This table collects the calculated change in volume per atom, distance to the site's neighbours and density of states near the Fermi level of 12 point defects in crystals that contain nitrogen. VASP serves for all calculations, which use PBEsol.

| crystal | crystal structure | defect | change in volume (%) | mean distance to neighbours (Å) | DOS within 0.4 eV of the Fermi level (states/eV per atom) |
|---|---|---|---|---|---|
| ZrHfN2 | Pmma | 25% W | -2.0 | 2.205 | 0.33 |
| TaNbCN | Pm | 25% O | -0.6 | 2.258 | 0.35 |
| Nb2N | P-31m | 16.7% Ta | -0.1 | 2.138 | 0.41 |
| HfNb2Mo3N6 | P-6m2 | 16.7% C | 0.3 | 2.167 | 0.41 |
| VMo3N4 | P-3m1 | Ti-doped, cell of 32 atoms | 0.6 | 2.118 | 0.41 |
| TaMoCN | P3m1 | 12.5% B | 0.6 | 2.235 | 0.35 |
| Zr2N | P4_2/mnm | C-doped, cell of 24 atoms | 0.7 | 2.278 | 0.53 |
| ZrHf2CN2 | P3m1 | B-doped, cell of 24 atoms | 1.0 | 2.297 | 0.27 |
| Hf6CN5 | P2/m | 8.33% Sb | 2.4 | 2.360 | 0.27 |
| HfWCN | P3m1 | 11.1% S | 2.5 | 2.374 | 0.36 |
| ZrN | rock salt | 25% B | 4.4 | 2.310 | 0.29 |
| Ti8CN3 | P-4m2 | S-doped, cell of 24 atoms | 4.4 | 2.238 | 0.54 |

The change in volume per atom and the distance to the site's neighbours follow a common trend: where the change in volume per atom is larger, the distance to the site's neighbours is usually larger too. Compared with TaNbCN with 25% O, Ti-doped VMo3N4 has a larger change in volume per atom (0.6 % against -0.6 %), yet a smaller distance to the site's neighbours (2.118 Å against 2.258 Å), contrary to the trend. Another exception involves B-doped ZrHf2CN2 and S-doped Ti8CN3. Here S-doped Ti8CN3 shows the larger change in volume per atom, 4.4 % against 1.0 %, and nevertheless a smaller distance to the site's neighbours, 2.238 Å against 2.297 Å for B-doped ZrHf2CN2. Of all entries, HfWCN with 11.1% S shows the largest distance to the site's neighbours, at 2.374 Å, while Ti-doped VMo3N4 shows the smallest distance to the site's neighbours, at 2.118 Å. We split the table into the 3 crystals that contain molybdenum and the others. Their mean distance to the site's neighbours is 2.173 Å and 2.273 Å, respectively.